Calculated density of states near the Fermi level and work function of films with (11-20) faces

Calculations with LDA in VASP were made for 7 films with (11-20) faces, and the density of states near the Fermi level and work function obtained from them are listed below. All structures used here had first been relaxed with PBE.

| crystal | crystal structure | film | DOS within 0.2 eV of the Fermi level (states/eV per atom) | work function (eV) |
|---|---|---|---|---|
| B4AsPN2(11-20) | R3m | 7.4 Å | 0.060 | 4.9 |
| SnP(11-20) | P-3m1 | 8.3 Å | 0.183 | 4.8 |
| CoAuSi4(11-20) | R-3m | 5.9 Å | 0.451 | 5.1 |
| CoPtSi4(11-20) | R-3m | 5.8 Å | 0.490 | 5.1 |
| Ta3Nb2N5(11-20) | – | 7 Å, Nb at the surface | 0.541 | 4.3 |
| NbN(11-20) | WC type | 5.9 Å | 0.651 | 4.3 |
| TaCu(11-20) | R-3m | 9.8 Å | 0.795 | 4.1 |

In most cases, a crystal with a higher density of states near the Fermi level than another had a smaller work function. An exception was found in CoPtSi4(11-20) and SnP(11-20). Although the density of states near the Fermi level was higher for CoPtSi4(11-20) (0.490 states/eV per atom) than for SnP(11-20) (0.183 states/eV per atom), the work function of CoPtSi4(11-20) was larger: 5.1 eV against 4.8 eV.